For this exercise we took 11 crystals that contain ruthenium and calculated their maximum atomic spin moment, Fermi velocity and density of states near the Fermi level with r2SCAN, using GPAW. The results are in the table. We did not relax the structures in this step. They had already been relaxed with PBEsol. Note for beginners: the mean atomic mass was obtained from the chemical formula alone, not from the calculations.

| crystal | structure | max. spin moment of an atom (μB) | mean Fermi velocity (×10⁵ m/s) | DOS within 0.2 eV of the Fermi level (states/eV per atom) | mean atomic mass (u) |
|---|---|---|---|---|---|
| CoRuSi | half-Heusler | 1.301 | 4.723 | 0.7 | 62.7 |
| Co2NiRu | P3m1 | 1.982 | 2.916 | 1.0 | 69.4 |
| CoRu | P4/nmm | 1.884 | 3.914 | 1.1 | 80.0 |
| AlCoCuRu | F-43m | 1.476 | 2.941 | 0.9 | 62.6 |
| Ru3Si | Fm-3m | 1.633 | 2.805 | 0.9 | 82.8 |
| FeRu2Sn | Heusler | 3.269 | 4.351 | 0.5 | 94.2 |
| AlNiRhRu | F-43m | 1.089 | 4.001 | 0.5 | 72.4 |
| AgPd2Ru | Heusler | 2.329 | 3.006 | 0.7 | 105.4 |
| TiAl2Ru | Heusler | 0.469 | 2.675 | 0.9 | 50.7 |
| MnCoRu2 | P3m1 | 2.894 | 3.624 | 0.9 | 79.0 |
| AlCoNiRu | F-43m | 1.560 | 2.575 | 0.7 | 61.4 |

The maximum atomic spin moment was largest for FeRu2Sn at 3.269 μB and smallest for TiAl2Ru at 0.469 μB. The mean atomic mass and the maximum atomic spin moment tended to move together. Crystals whose mean atomic mass was higher mostly had a maximum atomic spin moment that was larger. The trend breaks for AlNiRhRu and AlCoNiRu. Although the mean atomic mass of AlNiRhRu is higher (72.4 u, compared with 61.4 u for AlCoNiRu), the maximum atomic spin moment of AlNiRhRu is smaller (1.089 μB, compared with 1.560 μB). Among the crystals, 4 contain aluminium. Their mean maximum atomic spin moment was 1.149 μB, while the others had a mean maximum atomic spin moment of 2.185 μB.